### Calculated band gaps of crystals of three elements

The values below are calculated, not measured. They give the band gaps of 12 crystals of three elements, from PBE+D3(BJ) runs in Quantum ESPRESSO. We did not relax the structures again. They had been relaxed with PBEsol before. Note one point about the mean atomic mass. It is taken from the formula, not calculated.

| crystal | structure | mean atomic mass (u) | band gap (eV) |
|---|---|---|---|
| RbLiAu2 | P4/mmm | 121.6 | 0.00 |
| Cd2AsBr | P3m1 | 94.9 | 0.00 |
| Cd6Se5S | P3m1 | 91.8 | 0.65 |
| Ga3SbAs2 | P3m1 | 80.1 | 0.00 |
| AlInSe3 | R32 | 75.7 | 0.16 |
| CaMg2Sb2 | P-3m1 | 66.4 | 0.74 |
| SrZn3O4 | R-3m | 43.5 | 1.49 |
| InAlN2 | Pmc2_1 | 42.5 | 1.43 |
| MgSnO3 | R32 | 38.2 | 2.35 |
| Al3AsP2 | Imm2 | 36.3 | 1.47 |
| AlAsO4 | I-4 | 27.7 | 4.44 |
| Mg5ZnO6 | Cm | 23.6 | 2.79 |

Split the table in two. The 4 crystals that contain oxygen have a mean band gap of 2.77 eV. The remaining ones average 0.56 eV. Crystals with a higher mean atomic mass mostly have a smaller band gap. There are exceptions. Among the departures from this tendency is Cd6Se5S. Its mean atomic mass of 91.8 u exceeds the 80.1 u of Ga3SbAs2, whereas its band gap (0.65 eV) is larger than the 0.00 eV found for Ga3SbAs2.